Computed Debye temperature and elastic constant C11 of crystals that contain platinum

We consider 13 crystals that contain platinum. Their Debye temperature and elastic constant C11 were computed in the unnamed plane-wave code at the PBEsol level and are listed below. The column for mean atomic mass is taken from the formula alone, not from the calculations.

```
crystal         structure  mean atomic mass (u)  elastic Debye temperature (K)  C11 (GPa)
MnPtSb       half-Heusler                   124                          216.0        158
PtIr3          Cu3Au type                   193                          399.4        564
BaGa3Pt              I4mm                   108                          230.4        111
Sc3Al3Ga2Pt         P-62m                    61                          466.8        198
Ti2Co3Pt3            R-3m                   107                          432.7        446
PtSnO2               R-3m                    86                          215.0        137
NiCu2Pt            I4/mmm                    95                          317.4        257
CoPt3          Cu3Au type                   161                          325.0        367
Pt2Sn3           P6_3/mmc                   149                          203.6        165
LaPtBi       half-Heusler                   181                          201.0        153
PtSe2                Pa-3                   118                          242.5        181
Ti2GaPt2Sb          I-42d                   113                          304.4        211
NbAl5Pt2           I4/mmm                    77                          378.0        217
```

Crystals with a higher Debye temperature tend to have a higher elastic constant C11 as well. The rule is not strict. Not every pair follows this. Sc3Al3Ga2Pt has a Debye temperature of 466.8 K, and CoPt3 one of 325.0 K. The elastic constant C11 of Sc3Al3Ga2Pt is lower, however, at 198 GPa compared with 367 GPa. The same holds for BaGa3Pt and Pt2Sn3. The Debye temperature of BaGa3Pt is 230.4 K, and that of Pt2Sn3 is 203.6 K. Thus BaGa3Pt has the higher Debye temperature. Its elastic constant C11 of 111 GPa is nevertheless lower than the 165 GPa of Pt2Sn3. The Debye temperature spans a range from 201.0 K for LaPtBi to 466.8 K for Sc3Al3Ga2Pt.